The following table gives calculated maximum atomic spin moment and lattice parameter a for 7 crystals of space group P-4m2. The calculations used rVV10 as implemented in the unnamed code. Unlike the other columns, the mean atomic mass derives from the formula rather than from the calculations.

| crystal | max. spin moment of an atom (μB) | mean atomic mass (u) | a (Å) |
|---|---|---|---|
| CoCuSe2 | 1.6 | 70.1 | 3.815 |
| ZnCoTe2 | 1.8 | 94.9 | 4.136 |
| CdCoSe2 | 2.3 | 82.3 | 4.332 |
| ZnCoS2 | 2.0 | 47.1 | 3.956 |
| TiAl2GaAs4 | 0.7 | 58.9 | 4.069 |
| TiAl2GaSb2As2 | 0.7 | 70.6 | 4.277 |
| TiAl2GaSb4 | 0.8 | 82.3 | 4.409 |

The lattice parameter a is largest for TiAl2GaSb4, with 4.409 Å, and smallest for CoCuSe2, with 3.815 Å. The lattice parameter a and the mean atomic mass tend to rise together in this table.

CdCoSe2 has a larger lattice parameter a than ZnCoTe2 (4.332 Å against 4.136 Å), yet its mean atomic mass is lower, at 82.3 u against 94.9 u. A mean lattice parameter a of 4.252 Å applies to the 3 crystals that contain titanium, while the rest average 4.060 Å.